**Numerical results for crystals that contain antimony: bulk modulus, Debye temperature and Young's modulus**

The following table holds the bulk modulus, Debye temperature and Young's modulus of 16 crystals that contain antimony. The values come from calculations in VASP 6.6.1 with PBEsol.

```
crystal               bulk modulus (GPa)  elastic Debye temperature (K)  Young's modulus (GPa)
Nb2Fe2SbAs (P-4m2)                194.04                         436.71                    242
Ti3Sb (Pm-3n)                     129.82                         273.18                     79
PbSbAsO6 (P312)                   112.17                         380.77                    132
YPdSb (half-Heusler)               99.33                         295.47                    126
Sc2SbAs (P4/mmm)                   79.96                         341.87                    114
Mg4Ag4SbAs3 (P-43m)                72.94                         201.28                     44
GaIn3SbP3 (Amm2)                   62.51                         280.96                     81
Al2GaSb2P (Cm)                     62.09                         317.55                     87
Ga6Sb3As2P (P3m1)                  60.20                         293.77                     90
Al3GaSb2As2 (R3m)                  59.36                         302.67                     81
Al4InSb4P (I-4)                    56.70                         283.40                     76
Ga3Sb2As (I-4m2)                   55.91                         271.27                     83
GaIn5SbAs5 (P3m1)                  53.75                         234.12                     66
Ga5InSb6 (P3m1)                    49.61                         238.19                     70
BaSrMg4Sb4 (C2/m)                  40.13                         257.58                     64
K2Mg2SbP (Imma)                    25.10                         264.34                     40
```

Crystals with a higher Young's modulus tend to have a higher Debye temperature. Compared with Al4InSb4P, Ga3Sb2As has a higher Young's modulus (83 GPa against 76 GPa) but a Debye temperature that is lower (271.27 K against 283.40 K). This pair runs against the tendency. Splitting the table gives 3 crystals that contain magnesium, with a mean Young's modulus of 49 GPa. The other crystals average 102 GPa. Of all entries, Nb2Fe2SbAs has the highest Young's modulus (242 GPa) and K2Mg2SbP the lowest Young's modulus (40 GPa).